**Crystals of space group Pc and their band gap and lattice parameter a**

The table lists band gap and lattice parameter a for 10 crystals of space group Pc. All values were calculated with LDA in SIESTA.

<table>
<tr><th>crystal</th><th>band gap (eV)</th><th>a (Å)</th></tr>
<tr><td>ZrHfO4</td><td>3.86</td><td>5.0148</td></tr>
<tr><td>HfTiSe4</td><td>0.24</td><td>6.2312</td></tr>
<tr><td>ScNbO4</td><td>2.60</td><td>4.9440</td></tr>
<tr><td>GaInAsN</td><td>0.00</td><td>6.2411</td></tr>
<tr><td>ZnCd2HgS4</td><td>0.82</td><td>6.9396</td></tr>
<tr><td>Mg2SiGeN4</td><td>3.61</td><td>5.0713</td></tr>
<tr><td>ScTaO4</td><td>2.96</td><td>4.9512</td></tr>
<tr><td>HfWO4</td><td>0.00</td><td>4.9670</td></tr>
<tr><td>Mg2GeSnN4</td><td>1.92</td><td>5.3247</td></tr>
<tr><td>TaNbP2</td><td>0.00</td><td>4.6649</td></tr>
</table>

Sorting the table by lattice parameter a leaves the band gap without any clear pattern. A mean lattice parameter a of 4.9692 Å holds for the 4 crystals that contain oxygen, against 5.7455 Å for the rest.